# Computed band gap, Young's modulus and Debye temperature: crystals of three elements

Below are band gap, Young's modulus and Debye temperature of 11 crystals of three elements, all computed with PBEsol using VASP.

| crystal | band gap (eV) | Young's modulus (GPa) | elastic Debye temperature (K) |
|---|---|---|---|
| Co2AgW (P4/mmm) | 0.000 | 159 | 298 |
| Si2As2O (Cmc2_1) | 0.995 | 68 | 342 |
| MgGaIn2 (I-4m2) | 0.000 | 27 | 151 |
| Cd4Te3Se (P-43m) | 0.504 | 39 | 165 |
| In4AsP3 (Pm) | 0.334 | 79 | 276 |
| CsZnCl3 (cubic perovskite) | 1.389 | 56 | 264 |
| CsAu3Se2 (P-3m1) | 1.465 | 16 | 94 |
| ZrSiO4 (I4_1/amd) | 4.693 | 264 | 701 |
| Zn3CdF8 (C2/m) | 2.977 | 84 | 355 |
| Cd5TeSe4 (I-4m2) | 0.363 | 41 | 176 |
| CuPd2Sn (P4/mmm) | 0.000 | 145 | 301 |

Crystals whose Young's modulus is higher tend to have a higher Debye temperature as well. This does not hold for Co2AgW and Si2As2O. Although Co2AgW has the higher Young's modulus (159 GPa against 68 GPa), its Debye temperature of 298 K is lower than the 342 K of Si2As2O. The 3 crystals that contain selenium have a mean Debye temperature of 145 K, the others one of 336 K.